This table lists the minimum direct gaps of 6 crystals of space group Imma, calculated with r2SCAN+D3(BJ) in VASP. For the structures, we relied on a prior relaxation with r2SCAN. No calculation is needed for the mean atomic mass, since the formula fixes it.

```
crystal   mean atomic mass (u)  minimum direct gap (eV)
SnSeS                    76.58                    0.736
Cd2SnO4                  58.22                    0.846
ZnSnO2                   54.02                    2.180
SrSnO3                   50.87                    2.565
MgAlInO4                 32.87                    3.381
Mg2SnO4                  33.05                    3.470
```

Among these, Mg2SnO4 has the largest minimum direct gap (3.470 eV) and SnSeS has the smallest minimum direct gap (0.736 eV). The minimum direct gap and the mean atomic mass mostly move in opposite directions, so a larger minimum direct gap usually means a lower mean atomic mass. Not every pair fits. The minimum direct gap of Mg2SnO4 is larger than that of MgAlInO4 (3.470 eV against 3.381 eV), and still the mean atomic mass of Mg2SnO4 is higher (33.05 u against 32.87 u).